# Table of longitudinal speed of sound and electronic permittivity for crystals of space group Pm-3m that contain fluorine

Here we look at 8 crystals of space group Pm-3m that contain fluorine. The table shows their longitudinal speed of sound and electronic permittivity. We calculated these values with PBE, using Quantum ESPRESSO.

| crystal | longitudinal speed of sound (km/s) | electronic relative permittivity |
|---|---|---|
| Sr3CdF8 | 4.8 | 2.357 |
| BaSr3F8 | 4.8 | 2.251 |
| CsLi3F4 | 4.4 | 2.138 |
| Cd3PbF8 | 4.2 | 3.066 |
| CsNa3F4 | 4.1 | 2.036 |
| CdPb3F8 | 3.7 | 3.245 |
| Na4Br3F | 3.6 | 2.590 |
| K4IF3 | 3.6 | 2.127 |

The longitudinal speed of sound does not rise or fall in any clear way with the electronic permittivity. For these crystals, the two seem unrelated.